# Calculated substitution energy and change in volume per atom of point defects in crystals that contain silicon

The following 6 point defects in crystals that contain silicon were calculated with MACE-MPA-0 in MACE, and the table gives their substitution energy and change in volume per atom.

\begin{tabular}{lrrrr}
\hline
crystal & crystal structure & defect & substitution energy (eV) & change in volume (\%) \\
\hline
MgSiO3 & Pnma & S-doped, cell of 40 atoms & 6.2 & 4.476 \\
TiSiC2 & P3m1 & In-doped, cell of 36 atoms & 2.9 & 1.123 \\
Si & C2/m & B-doped, cell of 32 atoms & 1.0 & -3.033 \\
CoSi2 & fluorite & Mn-doped, cell of 24 atoms & 0.9 & 0.204 \\
Ti8Si7Ge & Pmmm & Ga-doped, cell of 32 atoms & 0.3 & 0.001 \\
SiGe & R-3m & P-doped, −1\% biaxial strain in the (0001) plane, cell of 28 atoms & -0.2 & -0.607 \\
\hline
\end{tabular}

Of the crystals listed, S-doped MgSiO3 has the largest change in volume per atom, at 4.476 %, and B-doped Si the smallest, at −3.033 %. Crystals with a higher substitution energy tend to have a larger change in volume per atom as well, though not in every case. The tendency does not hold for B-doped Si compared with Ga-doped Ti8Si7Ge. With a higher substitution energy (1.0 eV, against 0.3 eV for Ga-doped Ti8Si7Ge), B-doped Si has a smaller change in volume per atom, −3.033 % against 0.001 %. The defects carry no charge, and the atoms added or removed are exchanged with the pure elements.